Computed change in volume per atom and distance to the site's neighbours for point defects in crystals that contain germanium

Using GPAW 26.7.0 at the PBEsol level, I obtained the change in volume per atom and distance to the site's neighbours of 17 point defects in crystals that contain germanium, as listed below.

| crystal | crystal structure | defect | change in volume (%) | mean distance to neighbours (Å) |
|---|---|---|---|---|
| Ge | diamond | Zn-doped, cell of 54 atoms | -0.3 | 2.39 |
| SiGe5N8 | Pm | 10% In | 3.0 | 2.05 |
| Si5Ge3 | Pm | 10% As | 0.8 | 2.47 |
| Si3Ge5Pb2 | I-4m2 | 20% P | -1.4 | 2.51 |
| SiGe7 | Cmm2 | Mn-doped, −1% biaxial strain in the (110) plane, cell of 32 atoms | 0.2 | 2.38 |
| PdPtSiGe | Pmn2_1 | 25% Bi | 6.6 | 2.86 |
| SiGe | Cm | 16.7% As, −1% biaxial strain in the (10-10) plane | 0.8 | 2.44 |
| Ti2Ga2GeSn | P4mm | As-doped, cell of 24 atoms | -1.4 | 2.77 |
| Si8Ge7C | Amm2 | 7.14% Sb | 1.3 | 2.55 |
| Si11Ge5 | Pm | Ga-doped, cell of 32 atoms | 0.1 | 2.41 |
| Si3Ge4Sn | P-43m | B-doped, cell of 32 atoms | -2.6 | 2.14 |
| GeSnSb2 | I-42d | 25% Bi | 1.4 | 3.12 |
| SiGe4 | C2/m | 16.7% As | 1.3 | 2.50 |
| Si3Ge5Sn2 | Cm | B-doped, cell of 30 atoms | -3.0 | 2.13 |
| GeTe | R3m | Au-doped, −1.5% biaxial strain in the (0001) plane, cell of 32 atoms | -1.2 | 2.92 |
| SiGe2 | Imma | Al-doped, cell of 30 atoms | 0.3 | 2.45 |
| Si2GeN4 | P2_1/m | C-doped, cell of 28 atoms | 1.2 | 1.85 |

No clear tendency links the distance to the site's neighbours to the change in volume per atom among these crystals.